Each row holds one of 9 single layers, together with its ionisation energy, band gap and electron affinity. The values come from PBE0@PBE calculations run in GPAW. These calculations start from structures that had already been relaxed with rVV10.

| crystal | ionisation energy (eV) | band gap (eV) | electron affinity (eV) |
|---|---|---|---|
| WTe2 | 5.216 | 2.2 | 3.0 |
| Bi4Se3S3 | 6.138 | 2.3 | 3.8 |
| InBiI2Br4 | 7.764 | 3.8 | 4.0 |
| Ge2BrN | 6.136 | 2.2 | 3.9 |
| Ge3SnI8 | 6.513 | 3.3 | 3.2 |
| SnS2 | 7.754 | 3.0 | 4.8 |
| GeS | 5.757 | 3.1 | 2.7 |
| WMoTe4 | 5.272 | 2.2 | 3.1 |
| MoTe2 | 5.358 | 2.2 | 3.1 |

Crystals with a larger band gap mostly have a higher ionisation energy as well, though the rule does not hold for every pair. Against this tendency, GeS has a larger band gap than Bi4Se3S3 (3.1 eV against 2.3 eV) but a lower ionisation energy (5.757 eV against 6.138 eV).